**Computed values for crystals that contain phosphorus: density and transverse speed of sound**

Below, the density and transverse speed of sound of 16 crystals that contain phosphorus are shown. These values were obtained from PET-MAD-S 1.6 calculations in UPET.

| crystal | structure | density (g/cm³) | transverse speed of sound (km/s) |
|---|---|---|---|
| Al6SbAs2P3 | Pm | 3.2 | 3.549 |
| Al3As2P | Imm2 | 3.3 | 3.593 |
| Al3Ga2InP6 | Cm | 3.4 | 3.612 |
| Ga7Sb3P4 | Cm | 4.9 | 2.870 |
| BaRh2AsP | I4mm | 7.2 | 2.344 |
| Al4As3P | Cm | 3.4 | 3.510 |
| In3BiAs3P | Amm2 | 5.6 | 1.050 |
| AlGa5As3P3 | Pm | 4.5 | 3.145 |
| GaIn2AsP2 | P3m1 | 4.9 | 2.596 |
| AlB3SbP3 | Amm2 | 3.8 | 4.547 |
| AlGa2P3 | I-4m2 | 3.5 | 3.703 |
| Al2In3P5 | R3m | 3.9 | 3.021 |
| Sr2AuP | Heusler | 6.3 | 2.113 |
| GaP | wurtzite | 4.1 | 3.490 |
| Na2SbPN4 | I-4 | 4.1 | 3.607 |
| GaIn5SbP5 | Pmm2 | 4.9 | 2.456 |

When the crystals are compared, a higher density is usually matched by a lower transverse speed of sound. One exception is AlB3SbP3 compared with Al6SbAs2P3: AlB3SbP3 has the higher density of the two (3.8 g/cm³ against 3.2 g/cm³), yet its transverse speed of sound is higher (4.547 km/s against 3.549 km/s). Of all entries, the density of BaRh2AsP is highest (7.2 g/cm³). That of Al6SbAs2P3 is lowest (3.2 g/cm³). Averaged over the 8 crystals that contain aluminium, the density is 3.6 g/cm³. Averaged over the others, it is 5.2 g/cm³.